Results on density and volume per atom for crystals that contain gallium

This report covers 14 crystals that contain gallium. Their density and volume per atom were obtained from rev-vdW-DF2 calculations carried out in CP2K 2026.2 and are given in the following table. Unlike the other columns, the mean atomic mass was not calculated but derived from the formula.

<table>
<tr><th>crystal</th><th>structure</th><th>mean atomic mass (u)</th><th>density (g/cm³)</th><th>volume per atom (Å³)</th></tr>
<tr><td>GaInSb2</td><td>P-4m2</td><td>107.0</td><td>5.334</td><td>33.31</td></tr>
<tr><td>Ga3InSb4</td><td>P-43m</td><td>101.4</td><td>5.301</td><td>31.76</td></tr>
<tr><td>GaIn3Sb2P2</td><td>R3m</td><td>90.0</td><td>5.029</td><td>29.70</td></tr>
<tr><td>LiGaTe2</td><td>R3m</td><td>83.0</td><td>4.558</td><td>30.22</td></tr>
<tr><td>Ga2InAs3</td><td>Imm2</td><td>79.8</td><td>5.163</td><td>25.68</td></tr>
<tr><td>Ga3CuAs2Se2</td><td>P-4m2</td><td>72.6</td><td>5.178</td><td>23.27</td></tr>
<tr><td>Ga3AlAs4</td><td>P3m1</td><td>67.0</td><td>4.682</td><td>23.75</td></tr>
<tr><td>Rb2GaTlCl6</td><td>P4/mmm</td><td>65.8</td><td>3.554</td><td>30.74</td></tr>
<tr><td>GaIn3N4</td><td>R-3m</td><td>58.8</td><td>7.954</td><td>12.27</td></tr>
<tr><td>Sc3GaGe</td><td>Pm-3m</td><td>55.4</td><td>3.687</td><td>24.97</td></tr>
<tr><td>Ga2PN</td><td>P-6m2</td><td>46.1</td><td>4.242</td><td>18.05</td></tr>
<tr><td>Ca2GaSi</td><td>Amm2</td><td>44.5</td><td>2.954</td><td>25.01</td></tr>
<tr><td>AlGa4InN6</td><td>Cmmm</td><td>42.1</td><td>6.823</td><td>10.24</td></tr>
<tr><td>Nb3Al2GaN8</td><td>Pm</td><td>36.7</td><td>4.419</td><td>13.81</td></tr>
</table>

The table shows a tendency for volume per atom and mean atomic mass to increase together, though not without exceptions. The comparison of Rb2GaTlCl6 with Ga2InAs3 runs against this tendency. Although the volume per atom of Rb2GaTlCl6 is larger, at 30.74 Å³ compared with 25.68 Å³, its mean atomic mass of 65.8 u is lower than the 79.8 u of Ga2InAs3.